The values of mean nearest-neighbour distance, formation energy and density in the table come from rev-vdW-DF2 calculations in VASP on 10 crystals of space group Amm2. Unlike the other columns, the mean atomic mass depends only on the formula.

```
crystal    mean nearest-neighbour distance (Å)  mean atomic mass (u)  formation energy (eV/atom)  density (g/cm³)
AlB5P2N4                                  1.57                    17                     −0.1586              2.3
ScB2N3                                    1.55                    18                     −0.9900              3.2
KInH2O2                                   1.44                    31                     −1.0893              3.4
NbSn2SbO6                                 2.04                    55                     −1.8303              5.5
Zn2SeS                                    2.48                    60                     −0.4414              5.0
Co2I3Cl3                                  2.39                    76                     −0.5987              4.7
PbSnS2                                    2.66                    98                     −0.6102              6.5
In2ICl                                    3.02                    98                     −0.8094              4.8
HgPI2N                                    2.24                   100                      0.0346              5.3
SnPbSbF                                   2.87                   117                     −0.6498              7.3
```

A higher density tends to go with a higher mean atomic mass in this set. NbSn2SbO6 and In2ICl run against this tendency: NbSn2SbO6 has the higher density of the two (5.5 g/cm³ against 4.8 g/cm³), yet its mean atomic mass, 55 u, is lower than that of In2ICl, 98 u.

In2ICl is the less dense of the two although its atoms are heavier. The reason is that they take up more room, with a volume per atom of 33.684 Å³ against 16.590 Å³ for NbSn2SbO6. Averaged over the 3 crystals that contain tin, the density comes to 6.4 g/cm³, against 4.1 g/cm³ for the rest. Of all entries, SnPbSbF has the highest density, at 7.3 g/cm³, and AlB5P2N4 has the lowest, at 2.3 g/cm³.